Worked example on crystals of space group Pna2_1: volume per atom, formation energy and band gap

The values in the table were not taken from experiment but calculated with PBEsol in the unnamed code: they gave the volume per atom, formation energy and band gap of 11 crystals of space group Pna2_1.

```
crystal  volume per atom (Å³)  formation energy (eV/atom)  band gap (eV)
SiO2                   15.058                       -2.85           5.69
Sc2O3                  12.151                       -3.55           4.22
MgSiN2                 10.657                       -1.28           4.04
ZnSiN2                 10.254                       -0.90           3.39
ScAlN2                 11.900                       -1.59           2.51
LiInS2                 22.468                       -0.96           2.22
CdSiN2                 11.784                       -0.67           1.66
ZnP2                   19.328                       -0.25           1.33
CdGeN2                 13.035                       -0.07           1.06
InAgS2                 23.862                       -0.44           0.39
GaCuO2                 11.659                       -1.21           0.17
```

Crystals with a higher formation energy mostly had a smaller band gap, though the tendency was not strict. This did not hold for CdSiN2 and GaCuO2. Although the formation energy was higher for CdSiN2 (-0.67 eV/atom) than for GaCuO2 (-1.21 eV/atom), the band gap of CdSiN2 (1.66 eV) was larger than that of GaCuO2 (0.17 eV). For the 3 entries that contain oxygen, the mean formation energy came to -2.54 eV/atom, whereas the other entries gave -0.77 eV/atom.